**Crystals of two elements: band gap and bulk modulus**

The following band gap and bulk modulus of 13 crystals of two elements come from calculations I ran in the unnamed code with B3LYP.

```
crystal,band gap (eV),bulk modulus (GPa)
SrF2 (fluorite),9.2,68
PbF2 (fluorite),6.2,68
LiI (rock salt),5.8,18
Li2S (antifluorite),4.9,41
Li2Se (antifluorite),4.4,34
Na2S (antifluorite),3.9,29
K2S (antifluorite),3.6,18
Rb2S (antifluorite),3.4,16
Na2Te (antifluorite),3.2,19
K2Te (antifluorite),3.2,13
HgF2 (fluorite),3.1,94
Be2C (antifluorite),2.7,208
InN (zinc blende),0.7,130
```

I see no clear relation between band gap and bulk modulus in this table. I find the largest value of band gap for SrF2, 9.2 eV, and the smallest for InN, 0.7 eV. Mean band gap: 6.2 eV for the 3 crystals that contain fluorine, 3.6 eV for the rest.